### Crystals of space group I4/m that contain nitrogen and their calculated elastic constant C12, elastic constant C13 and lattice parameter a

Each row is one of 7 crystals of space group I4/m that contain nitrogen, and the columns give the elastic constant C12, elastic constant C13 and lattice parameter a. The numbers are calculated, using PET-MAD-S 1.6 as implemented in UPET.

```
crystal  C12 (GPa)  C13 (GPa)   a (Å)
V4N5           142      175.2  6.3966
Sc4AlN5        109      104.1  6.9501
Sc4GaN5        123      106.0  7.0127
TaNb4N5        202      116.8  7.0621
Sc4InN5        100      103.8  7.1550
YSc4N5          77       78.8  7.2295
Sc5PN4          89       62.5  7.3396
```

If you scan the lattice parameter a column, the top value belongs to Sc5PN4 with 7.3396 Å and the bottom value to V4N5 with 6.3966 Å. In general, a higher elastic constant C13 comes with a smaller lattice parameter a in this table, with some exceptions. Not every pair fits. For TaNb4N5 the elastic constant C13 is 116.8 GPa and for Sc4AlN5 it is 104.1 GPa, so TaNb4N5 is ahead there. Its lattice parameter a, however, is larger: 7.0621 Å for TaNb4N5, 6.9501 Å for Sc4AlN5. Going down a group gives a clean trend here: Sc4AlN5 6.9501 Å, Sc4GaN5 7.0127 Å, Sc4InN5 7.1550 Å. The lattice parameter a goes up each time.